## Electron affinity, minimum direct gap and ionisation energy for a set of films that contain indium

With PBE in CP2K 2026.2, the electron affinity, minimum direct gap and ionisation energy were calculated for 10 films that contain indium. The table collects the results. The geometries come from an earlier relaxation with PBEsol.

| crystal | crystal structure | film | electron affinity (eV) | minimum direct gap (eV) | ionisation energy (eV) |
|---|---|---|---|---|---|
| AlIn3N4(11-20) | P3m1 | 3.4 Å | 4.22 | 1.50 | 5.6 |
| NaInS2(11-20) | R-3m | 5.7 Å | 3.49 | 1.41 | 4.9 |
| AlInS3(11-20) | R3c | 6.3 Å | 4.77 | 1.23 | 6.0 |
| In2O3(100) | Pbcn | 8.0 Å | 4.67 | 1.20 | 5.9 |
| ScInSe3(11-20) | P6_3/mmc | 8.6 Å | 4.20 | 1.07 | 5.3 |
| InBAs2(11-20) | P3m1 | 3.8 Å | 4.13 | 0.95 | 5.0 |
| YSc3InN5(010) | Imm2 | 9.2 Å | 2.98 | 0.82 | 3.8 |
| InTe(101) | I4/mcm | 8.1 Å | 3.98 | 0.56 | 4.2 |
| InBP2(11-20) | R3m | 5.4 Å | 4.04 | 0.46 | 4.3 |
| ScInN2(11-20) | R-3m | 6.5 Å | 3.87 | 0.45 | 4.3 |

Sorting by minimum direct gap brings out a trend: the ionisation energy is mostly higher where the minimum direct gap is larger, even if not in every case. One exception is YSc3InN5(010): its minimum direct gap is larger than that of ScInN2(11-20) (0.82 eV against 0.45 eV), yet its ionisation energy is lower, at 3.8 eV against 4.3 eV.